We calculated the formation energies of 11 crystals that contain nitrogen. The method was PBEsol, and the runs were done in the unnamed code. The mean atomic mass is the exception among the columns. It follows from the formula alone.

| crystal | formation energy (eV/atom) | mean atomic mass (u) |
|---|---|---|
| HfTa3CN3 (Pm-3m) | −1.176 | 96.92 |
| InTlPN (R3m) | 0.366 | 91.05 |
| Ga6Sb5N (Cm) | 0.004 | 86.76 |
| ZrHfW2N4 (I-4m2) | −0.930 | 86.68 |
| AlGaSbN (P222_1) | −0.114 | 58.12 |
| TiRuMo2N4 (P3m1) | −0.624 | 49.61 |
| VMo2N3 (Cmc2_1) | −0.823 | 47.48 |
| NbCrN2 (R-3m) | −0.829 | 43.23 |
| TiNbN2 (C2) | −1.559 | 42.20 |
| CuSiSN (P6_3mc) | 0.489 | 34.42 |
| GaIn3C6N12 (R3) | 0.015 | 29.74 |

Does the formation energy follow the mean atomic mass? In this table, not in any clear way. Ga6Sb5N and ZrHfW2N4 almost match in mean atomic mass: 86.76 u against 86.68 u. In formation energy they differ clearly: 0.004 eV/atom against −0.930 eV/atom. In the table, CuSiSN has the highest formation energy. That value is 0.489 eV/atom. At the other end sits TiNbN2, with −1.559 eV/atom.